Below you find the density of states near the Fermi level and Fermi velocity for 12 crystals that contain silver. The numbers are calculated values. We used r2SCAN in GPAW 26.7.0. We did not relax the structures with the same method. That step was done with PBE. The mean atomic mass is listed for comparison. It is worked out from the formula alone.

| crystal | DOS within 0.2 eV of the Fermi level (states/eV per atom) | mean Fermi velocity (×10⁵ m/s) | mean atomic mass (u) |
|---|---|---|---|
| Sc2AgSn (F-43m) | 1.57 | 1.592 | 79.1 |
| ZrAg2 (I4/mmm) | 0.53 | 2.376 | 102.3 |
| CoAg (P4/nmm) | 0.59 | 4.719 | 83.4 |
| AgSe (zinc blende) | 0.92 | 4.900 | 93.4 |
| ScAg (CsCl type) | 0.73 | 5.154 | 76.4 |
| Ni2AgSn (F-43m) | 0.61 | 5.911 | 86.0 |
| AgInTe2 (P4/mmm) | 0.46 | 7.521 | 119.5 |
| Li2AgSn (F-43m) | 0.26 | 10.212 | 60.1 |
| Ag3Sn (Cu3Au type) | 0.30 | 11.876 | 110.6 |
| Ga2AgAu (Heusler) | 0.35 | 12.240 | 111.1 |
| Al3Ag (Cu3Au type) | 0.32 | 13.730 | 47.2 |
| ZnAg (CsCl type) | 0.24 | 14.562 | 86.6 |

ZnAg has the highest Fermi velocity in the table, at 14.562 ×10⁵ m/s. Sc2AgSn has the lowest Fermi velocity, at 1.592 ×10⁵ m/s. Compare the Fermi velocity with the density of states near the Fermi level. On the whole, a higher Fermi velocity comes with a lower density of states near the Fermi level. ScAg and ZrAg2 break the pattern. ScAg has the higher Fermi velocity, at 5.154 ×10⁵ m/s against 2.376 ×10⁵ m/s. Its density of states near the Fermi level, 0.73 states/eV per atom, is higher than the 0.53 states/eV per atom of ZrAg2. Ga2AgAu against Li2AgSn breaks the tendency too. The Fermi velocity is 12.240 ×10⁵ m/s for Ga2AgAu and 10.212 ×10⁵ m/s for Li2AgSn, so Ga2AgAu has the higher Fermi velocity. Even so, Ga2AgAu has the higher density of states near the Fermi level, with 0.35 states/eV per atom against 0.26 states/eV per atom.